Calculated with SevenNet-0 in SevenNet 0.13.0, the density and minimum optical phonon frequency of 10 crystals of two elements are set out below.

\begin{tabular}{lrrr}
\hline
crystal & structure & density (g/cm³) & min. optical phonon at Γ (cm⁻¹) \\
\hline
SrSi2 & P4\_132 & 3.38 & 36 \\
V3W & Fm-3m & 9.88 & 130 \\
Al3W & I4/mmm & 7.31 & 99 \\
Na2Zn & I4/mcm & 2.30 & 73 \\
Si7C3 & Imm2 & 2.86 & 118 \\
Ni2W3 & P4/mmm & 15.88 & 35 \\
CoSi & Pnma & 6.13 & 119 \\
Zr2V & P-6m2 & 6.39 & -82 \\
GaRu3 & Cu3Au type & 11.09 & -31 \\
BaSi2 & P6/mmm & 4.17 & -32 \\
\hline
\end{tabular}

The values of minimum optical phonon frequency span the interval between Zr2V, with −82 cm⁻¹, and V3W, with 130 cm⁻¹. There is no evident connection here between minimum optical phonon frequency and density.

In the table of phonon frequencies, negative values denote imaginary frequencies, which indicate that the structure is not stable in this form.